For this report, 6 crystals of space group P31c were studied. Their formation energy, density and lattice parameter a, as calculated with PET-OMAD-S in UPET, are shown in the table. It should be said that the mean atomic mass is taken from the formula and not from the calculations.

```
crystal   formation energy (eV/atom)  mean atomic mass (u)  density (g/cm³)  a (Å)
Sn3N4                         0.2017                 58.88              5.8  9.110
Hf3Si3N8                     -1.3070                 52.27              6.5  8.399
Ge3N4                        -0.2026                 39.13              5.2  8.228
Zr3Si3N8                     -1.2530                 33.57              4.1  8.442
Si3Ge3N8                     -0.7314                 29.59              4.3  7.971
Si3N4                        -1.2561                 20.04              3.2  7.776
```

Crystals with a larger lattice parameter a mostly have a higher mean atomic mass as well, although this is a tendency and not a strict rule. An exception is Zr3Si3N8: its lattice parameter a is larger than that of Hf3Si3N8 (8.442 Å against 8.399 Å), yet its mean atomic mass is lower (33.57 u against 52.27 u).